# Data for crystals that contain platinum: density and volume per atom

Calculations with EAM in LAMMPS were performed for 9 crystals that contain platinum, and the resulting density and volume per atom are collected in the table below.

| crystal | structure | density (g/cm³) | volume per atom (Å³) |
|---|---|---|---|
| Fe2Co2Ni3Pt | I4mm | 11.0 | 11.357 |
| Fe9CoPt2 | P2/m | 11.4 | 11.520 |
| Co3Ni3Pt2 | P4mm | 13.2 | 11.649 |
| Ni3Pt2 | I4/mmm | 15.2 | 12.342 |
| CoPt | P4/nmm | 16.3 | 12.921 |
| FePt3 | P4/mmm | 19.1 | 13.916 |
| Cu3Ag3Pt | Cmcm | 11.7 | 14.345 |
| Pd5Pt3 | R-3m | 15.8 | 14.662 |
| PdPt2 | I4/mmm | 18.5 | 14.870 |

The smallest volume per atom is obtained for Fe2Co2Ni3Pt, with 11.357 Å³, and the largest for PdPt2, with 14.870 Å³. A higher density tends to go with a larger volume per atom in this table.

This does not hold for Ni3Pt2 and Cu3Ag3Pt. The density of Ni3Pt2 is higher (15.2 g/cm³ against 11.7 g/cm³), but its volume per atom is smaller (12.342 Å³ against 14.345 Å³). The relation used is: density = 1.6605 × mean atomic mass / volume per atom, where the mass is in u, the volume in Å³ and the density in g/cm³. Taken together, the 4 crystals that contain cobalt give a mean volume per atom of 11.862 Å³, the remaining ones a mean of 14.027 Å³.